# Elastic constant C12 and mean nearest-neighbour distance of crystals of space group P3m1

The elastic constant C12 and mean nearest-neighbour distance given here for 10 crystals of space group P3m1 were obtained by calculation, using PBEsol as implemented in VASP.

| crystal | C12 (GPa) | mean nearest-neighbour distance (Å) |
|---|---|---|
| CaPb2SbP | 26.22 | 2.89 |
| AlGaIn2Sb4 | 33.56 | 2.71 |
| MgCd2Se3 | 40.85 | 2.60 |
| AlInSbAs | 39.45 | 2.56 |
| AlGa2Sb2As | 36.03 | 2.56 |
| Zn2Cd2TeS3 | 45.22 | 2.44 |
| AgGaS2 | 61.27 | 2.42 |
| TiNbB | 80.65 | 2.22 |
| HfWC | 163.18 | 2.17 |
| Si3GeC4 | 109.30 | 1.90 |

Looking at the elastic constant C12 and the mean nearest-neighbour distance side by side, one tends to fall as the other rises. Not every pair follows the trend. MgCd2Se3, whose elastic constant C12 is higher than that of AlGa2Sb2As (40.85 GPa versus 36.03 GPa), has a mean nearest-neighbour distance of 2.60 Å, which is larger than the 2.56 Å found for AlGa2Sb2As.